Listed below are the maximum shift of a host atom, defect formation energy and maximum gap near the Fermi level of 13 hydrogen interstitials, as calculated with LDA using VASP.

| crystal | crystal structure | defect | max. shift of a host atom (Å) | defect formation energy (eV) | max. gap near the Fermi level (eV) |
|---|---|---|---|---|---|
| Al2O3 | R-3 | H interstitial, cell of 41 atoms | 0.347 | 4.19 | 5.85 |
| Si3N4 | I-43d | H interstitial, cell of 29 atoms | 0.091 | 2.76 | 3.88 |
| NaTaO3 | P4/mbm | H interstitial, cell of 31 atoms | 0.520 | 2.73 | 1.13 |
| TaSbO5 | Pm | H interstitial, cell of 29 atoms | 0.133 | 2.24 | 0.81 |
| HfO2 | P4_2/mnm | H interstitial, cell of 25 atoms | 0.386 | 2.01 | 4.06 |
| SiGe5N8 | I-4 | H interstitial, cell of 29 atoms | 0.116 | 1.71 | 2.39 |
| LaYTa2O8 | C2 | H interstitial, cell of 25 atoms | 0.261 | 1.49 | 3.61 |
| KMgSb | P4/nmm | H interstitial, cell of 25 atoms | 0.099 | 1.34 | 1.04 |
| LaTaO4 | Cmc2_1 | H interstitial, cell of 25 atoms | 0.740 | 1.27 | 3.38 |
| GaP | R-3m | H interstitial, cell of 29 atoms | 0.429 | 1.13 | 0.80 |
| SnO2 | P4_2/mnm | H interstitial, +3% biaxial strain in the (001) plane, cell of 25 atoms | 0.357 | 0.06 | 0.92 |
| MgZn2CdO4 | P3m1 | H interstitial, cell of 33 atoms | 0.433 | -0.07 | 0.50 |
| TiC | zinc blende | H interstitial, cell of 33 atoms | 0.130 | -0.54 | 0.26 |

The highest defect formation energy in the table is found for the H interstitial in Al2O3, at 4.19 eV, and the lowest for the H interstitial in TiC, at -0.54 eV. Where the maximum gap near the Fermi level is larger, the defect formation energy is mostly higher too. This trend is not followed by the H interstitial in LaTaO4 and the H interstitial in TaSbO5. For the H interstitial in LaTaO4, the maximum gap near the Fermi level is 3.38 eV and the defect formation energy is 1.27 eV, while for the H interstitial in TaSbO5 they are 0.81 eV and 2.24 eV. Thus the maximum gap near the Fermi level of the H interstitial in LaTaO4 is larger, but its defect formation energy is lower.

Defect energies are reported for neutral defects, with atoms exchanged with the pure elements.